**Band gaps of crystals that contain caesium**

Calculations with HSE06 in VASP gave the band gaps listed here for 18 crystals that contain caesium. Before these calculations, all structures had been relaxed with PBE. Unlike the other columns, the mean atomic mass follows directly from each formula.

| crystal | band gap (eV) | mean atomic mass (u) |
|---|---|---|
| Cs2TeCl6 (Fm-3m) | 3.583 | 67 |
| CsRbCl8 (Pc) | 3.949 | 50 |
| Cs2ScAgCl6 (Fm-3m) | 4.938 | 63 |
| CsLaZnTe3 (Cmcm) | 2.343 | 120 |
| CsPbCl3 (I4/mcm) | 3.154 | 89 |
| CsTlCl3 (Fm-3m) | 1.740 | 89 |
| CsGaS2 (C2/c) | 4.111 | 67 |
| CsI3 (Pnma) | 2.775 | 128 |
| CsAgCl2 (Cmcm) | 3.828 | 78 |
| CsRbI8 (Pc) | 2.641 | 123 |
| Cs2NaFeF6 (Fm-3m) | 5.112 | 46 |
| Cs2Te (antifluorite) | 2.544 | 131 |
| Cs2Pb2I3Cl3 (P-4m2) | 2.596 | 117 |
| Cs2HfI6 (Fm-3m) | 3.167 | 134 |
| CsNaTe (P4/nmm) | 2.736 | 94 |
| Cs2SnPbICl5 (Pmmm) | 1.946 | 90 |
| Cs2Ni2PdSe4 (C2/m) | 1.836 | 90 |
| CsRbBr8 (Pc) | 3.220 | 86 |

Across the table, the band gap tends to be smaller in crystals whose mean atomic mass is higher. Cs2HfI6 and CsTlCl3 go against this tendency. The mean atomic mass of Cs2HfI6 is higher (134 u against 89 u), yet its band gap is larger: 3.167 eV against 1.740 eV.